### Calculated band gaps for crystals with the wurtzite structure

For 9 crystals with the wurtzite structure, the band gaps were computed at the rSCAN level in GPAW 26.7.0 and are listed here. Structure relaxation had been done in advance, with PBEsol. The column for mean atomic mass came from the formula alone, not from the calculations.

```
crystal	band gap (eV)	mean atomic mass (u)
SiC	2.68	20
BP	1.17	21
AlP	2.28	29
CuH	0.79	32
BeSe	3.64	44
CuCl	1.04	49
GaP	1.79	50
MgTe	3.14	76
PtSi	0.00	112
```

We found no clear connection between the mean atomic mass and the band gap of these crystals. In the series BP 1.17 eV, AlP 2.28 eV, GaP 1.79 eV, where one element moved down its group, the band gap did not change in one direction throughout.